## Computed distance to the site's neighbours, change in volume per atom and maximum gap near the Fermi level for a set of fluorine-doped crystals

For each of 16 fluorine-doped crystals, the workflow calculated the distance to the site's neighbours, change in volume per atom and maximum gap near the Fermi level with PBE, using Quantum ESPRESSO 7.5. The results are collected in the following table.

| crystal | crystal structure | defect | mean distance to neighbours (Å) | change in volume (%) | max. gap near the Fermi level (eV) |
|---|---|---|---|---|---|
| Zr3HfO8 | Pmm2 | F-doped, cell of 24 atoms | 2.24 | 0.91 | 3.4 |
| BaSrHfTiO6 | F-43m | F-doped, cell of 40 atoms | 2.16 | 0.70 | 2.6 |
| SrTiO3 | cubic perovskite | F-doped, cell of 40 atoms | 2.09 | 0.59 | 2.0 |
| SrS | rock salt | F-doped, cell of 32 atoms | 3.03 | -1.32 | 2.6 |
| LuY2ScO6 | P3m1 | F-doped, cell of 30 atoms | 2.33 | 1.17 | 3.9 |
| HfO2 | P2_1/c | F-doped, cell of 24 atoms | 2.21 | 0.50 | 4.1 |
| MgZnO2 | P-6m2 | F-doped, cell of 32 atoms | 2.21 | 2.06 | 1.1 |
| Ba2ZrPbO6 | P4/mmm | F-doped, cell of 40 atoms | 2.22 | 1.68 | 1.0 |
| PbTiO3 | P4mm | F-doped, cell of 30 atoms | 2.12 | -0.44 | 2.2 |
| ScGa2InO6 | P-3m1 | F-doped, cell of 30 atoms | 2.27 | 2.07 | 1.9 |
| LiCoO2 | R-3m | F-doped, cell of 28 atoms | 2.10 | 1.41 | 0.3 |
| TiO2 | Pbcn | F-doped, cell of 24 atoms | 2.14 | 1.27 | 2.6 |
| Zn4SO3 | P-43m | F-doped, cell of 32 atoms | 2.29 | 2.09 | 0.4 |
| La2O3 | P-3m1 | F-doped, +1% biaxial strain in the (0001) plane, cell of 30 atoms | 2.85 | 0.15 | 3.5 |
| BaSr2Ti3O9 | P-3m1 | F-doped, cell of 30 atoms | 2.21 | 1.19 | 1.9 |
| Mg3ZnO4 | P4/mmm | F-doped, +1.6% biaxial strain in the (001) plane, cell of 32 atoms | 2.26 | 1.90 | 1.7 |

As a broad tendency, the crystals with a larger change in volume per atom are the ones with a smaller maximum gap near the Fermi level, though not in every case. A counterexample appears with F-doped LuY2ScO6 and F-doped PbTiO3: with 1.17 % against -0.44 %, F-doped LuY2ScO6 has the larger change in volume per atom, and still its maximum gap near the Fermi level is larger, at 3.9 eV compared with 2.2 eV.